**Mean nearest-neighbour distance and work function computed for films with (001) faces**

The table lists the mean nearest-neighbour distance and work function of 12 films with (001) faces. All values were calculated with PBEsol in the unnamed plane-wave code.

```
crystal         crystal structure                     film  mean nearest-neighbour distance (Å)  work function (eV)
Zr2Hf4Ta9(001)                  –   9 Å, Zr at the surface                                2.742                 3.4
Sc2Hf4Ta9(001)                  –   9 Å, Sc at the surface                                2.740                 3.2
Hf2Ta3(001)                  C2/m                    8.7 Å                                2.737                 3.5
Lu2Sc3As5(001)                  –  14 Å, Lu at the surface                                2.699                 4.2
ScAs(001)               rock salt                   10.8 Å                                2.668                 4.3
LuYS2(001)                      –  11 Å, Lu at the surface                                2.642                 2.5
YMnS2(001)                      –  11 Å, Mn at the surface                                2.508                 4.3
ThN(001)                rock salt                   15.4 Å                                2.474                 2.0
Fe3Co2(001)                I4/mmm                    7.0 Å                                2.400                 4.1
Th3Sc2N5(001)                   –  13 Å, Sc at the surface                                2.248                 2.9
Th3Ti2N5(001)                   –  13 Å, Ti at the surface                                2.188                 3.6
YC2(001)                   I4/mmm                   12.3 Å                                1.656                 4.4
```

The mean nearest-neighbour distance varies without a clear dependence on the work function.